Computed bulk modulus, formation energy, longitudinal speed of sound and mean nearest-neighbour distance, crystals that contain phosphorus

For each of 11 crystals that contain phosphorus, the bulk modulus, formation energy, longitudinal speed of sound and mean nearest-neighbour distance were calculated with r2SCAN using VASP and are given in the table below.

\begin{tabular}{lrrrrr}
\hline
crystal & structure & bulk modulus (GPa) & formation energy (eV/atom) & longitudinal speed of sound (km/s) & mean nearest-neighbour distance (Å) \\
\hline
CuPN2 & I-42d & 224.0 & -0.33 & 8.34 & 1.757 \\
Al4PN3 & P-43m & 163.3 & -1.14 & 9.90 & 1.990 \\
In4PN3 & P-43m & 112.9 & -0.05 & 5.29 & 2.241 \\
GaP & P4\_2/mnm & 81.8 & -0.43 & 5.94 & 2.341 \\
Ga2AsP & Pmn2\_1 & 81.0 & -0.48 & 5.65 & 2.380 \\
Al4As3P & Amm2 & 79.9 & -0.66 & 6.48 & 2.416 \\
AlInP2 & P-4m2 & 79.7 & -0.54 & 6.07 & 2.425 \\
Al3GaSbAs2P & Pm & 72.1 & -0.47 & 5.72 & 2.442 \\
Al3SbAsP & Cm & 72.4 & -0.49 & 6.02 & 2.443 \\
Ga4Sb3P & P-43m & 61.2 & -0.25 & 4.63 & 2.510 \\
Cd2Sn2AsP3 & C2 & 63.0 & -0.18 & 4.55 & 2.548 \\
\hline
\end{tabular}

Of all entries, CuPN2 has the highest bulk modulus (224.0 GPa). The lowest belongs to Ga4Sb3P (61.2 GPa). Most crystals with a higher bulk modulus show a smaller mean nearest-neighbour distance. One exception is Al3SbAsP against Al3GaSbAs2P: Al3SbAsP has the higher bulk modulus (72.4 GPa against 72.1 GPa), yet its mean nearest-neighbour distance is larger (2.443 Å against 2.442 Å). The 3 crystals that contain nitrogen have a mean bulk modulus of 166.7 GPa. The others average 73.9 GPa.